Below are 8 crystals that contain silver with their density and formation energy. We computed them with SevenNet-0, using SevenNet 0.13.0.

| crystal | density (g/cm³) | formation energy (eV/atom) |
|---|---|---|
| AgBiO2 (C2/m) | 7.612 | -0.83 |
| Ni4Ag5Sn3 (P3m1) | 9.439 | 0.04 |
| Ti2AlAgO6 (P4/mmm) | 4.829 | -2.01 |
| AlCu2Ag (F-43m) | 7.800 | -0.06 |
| AlCoAgRu (F-43m) | 8.455 | 0.20 |
| LaAgO2 (P-6m2) | 6.225 | -2.02 |
| YAg2AuCl6 (Fm-3m) | 4.065 | -0.84 |
| K2AgBi (Cmcm) | 4.476 | -0.36 |

- The highest formation energy is found for AlCoAgRu (0.20 eV/atom), the lowest formation energy for LaAgO2 (-2.02 eV/atom).
- A higher formation energy tends to go with a higher density.
- Compare YAg2AuCl6 and LaAgO2. YAg2AuCl6 has a higher formation energy (-0.84 eV/atom, against -2.02 eV/atom for LaAgO2), but a lower density (4.065 g/cm³, against 6.225 g/cm³).
- Crystals that contain oxygen (3 of them) average -1.62 eV/atom in formation energy, the rest -0.20 eV/atom.

Some of these crystals exist only on paper. The calculations do not show whether they can all be made.